Computed mean nearest-neighbour distance and surface energy of films with (11-20) faces

Using LAMMPS with EAM, we computed the mean nearest-neighbour distance and surface energy of 8 films with (11-20) faces. The results are listed in the table.

```
crystal        crystal structure   film  mean nearest-neighbour distance (Å)  surface energy (J/m²)
ZrTi2(11-20)               P-6m2  4.7 Å                               2.8797                  1.286
Ag(11-20)               P6_3/mmc  4.3 Å                               2.7716                  1.102
AuPd(11-20)                 R-3m  7.2 Å                               2.7009                  1.433
Re(11-20)                    hcp  8.3 Å                               2.6841                  2.937
AlNi(11-20)                 R-3m  5.4 Å                               2.4730                  1.737
FeCo(11-20)                 R-3m  6.2 Å                               2.4652                  2.018
CoCu(11-20)              WC type  4.9 Å                               2.4627                  1.970
FeCoNi(11-20)               P3m1  6.3 Å                               2.4625                  2.029
```

I found that a higher surface energy usually went together with a smaller mean nearest-neighbour distance. An exception to this was Re(11-20): its surface energy (2.937 J/m²) was higher than that of CoCu(11-20) (1.970 J/m²), but its mean nearest-neighbour distance (2.6841 Å) was larger than that of CoCu(11-20) (2.4627 Å).